The basal-plane phonon-limited resistivities at 300 K given below for 12 crystals that contain iridium were obtained from PBEsol calculations performed with the unnamed plane-wave code. Unlike the other columns, the mean atomic mass is obtained from the formula alone and not from the calculations.

| crystal | structure | basal-plane phonon-limited resistivity at 300 K (μΩ cm) | mean atomic mass (u) |
|---|---|---|---|
| TaAlCoIr | P4mm | 18.6 | 114.77 |
| Al3CuIr | P3m1 | 6.6 | 67.34 |
| Ir3Mo | P6_3/mmc | 13.7 | 168.15 |
| Ta2Al3Ir | P6_3/mmc | 67.6 | 105.84 |
| TaCuIr2 | P4/mmm | 10.6 | 157.23 |
| IrRu5 | P-6m2 | 7.1 | 116.26 |
| IrRu | WC type | 8.2 | 146.64 |
| NiIr3 | P4/mmm | 7.2 | 158.84 |
| IrRu5 | R32 | 8.0 | 116.26 |
| Al2Ir | P4/mmm | 8.0 | 82.06 |
| Cu2AgIr | P3m1 | 8.9 | 106.80 |
| PtIr3 | P-6m2 | 16.0 | 192.94 |

Within this set, the basal-plane phonon-limited resistivity at 300 K shows no systematic dependence on the mean atomic mass. The values of basal-plane phonon-limited resistivity at 300 K span the interval between 6.6 μΩ cm, for Al3CuIr, and 67.6 μΩ cm, for Ta2Al3Ir. Taking the 3 entries that contain tantalum separately, we obtain a mean basal-plane phonon-limited resistivity at 300 K of 32.3 μΩ cm, against 9.3 μΩ cm for the rest of the table.